For 12 films that contain gallium, the ionisation energy, electron affinity and band gap were calculated with VASP at the r2SCAN level and are given in the table.

| crystal | crystal structure | film | ionisation energy (eV) | electron affinity (eV) | band gap (eV) |
|---|---|---|---|---|---|
| Sr2TaGaO6(100) | I4/m | 8.3 Å | 6.0 | 2.51 | 3.5 |
| ScGaO3(001) | Pnma | 10.0 Å | 6.6 | 3.23 | 3.4 |
| ScGaN2(11-20) | P3m1 | 6.7 Å | 4.6 | 2.24 | 2.3 |
| AlGaIn3P5(11-20) | R3m | 4.0 Å | 5.8 | 3.57 | 2.3 |
| Ga2In2AsN3(11-20) | R3m | 3.5 Å | 5.6 | 3.69 | 2.0 |
| GaAs(11-20) | wurtzite | 10.2 Å | 5.4 | 3.79 | 1.6 |
| GaP(110) | zinc blende | 9.7 Å | 5.6 | 4.31 | 1.3 |
| AlGa2As3(11-20) | P3m1 | 10.0 Å | 5.3 | 4.23 | 1.1 |
| Al2GaSb2As(010) | Imm2 | 12.7 Å | 5.0 | 4.27 | 0.7 |
| Ga3InAs2P2(010) | Cm | 6.0 Å | 5.4 | 4.72 | 0.7 |
| Al2Ga3As5(100) | I-4m2 | 6.0 Å | 5.4 | 4.85 | 0.6 |
| AlGa2Sb3(100) | Imm2 | 6.5 Å | 4.9 | 4.65 | 0.3 |

The largest band gap in the table is that of Sr2TaGaO6(100), 3.5 eV, and the smallest is that of AlGa2Sb3(100), 0.3 eV. There is a tendency for the band gap to be smaller in crystals whose electron affinity is larger.

ScGaO3(001) has a larger electron affinity than ScGaN2(11-20) (3.23 eV against 2.24 eV), but its band gap is larger (3.4 eV against 2.3 eV). The 5 crystals that contain aluminium have a mean band gap of 1.0 eV. For the others, the mean is 2.1 eV.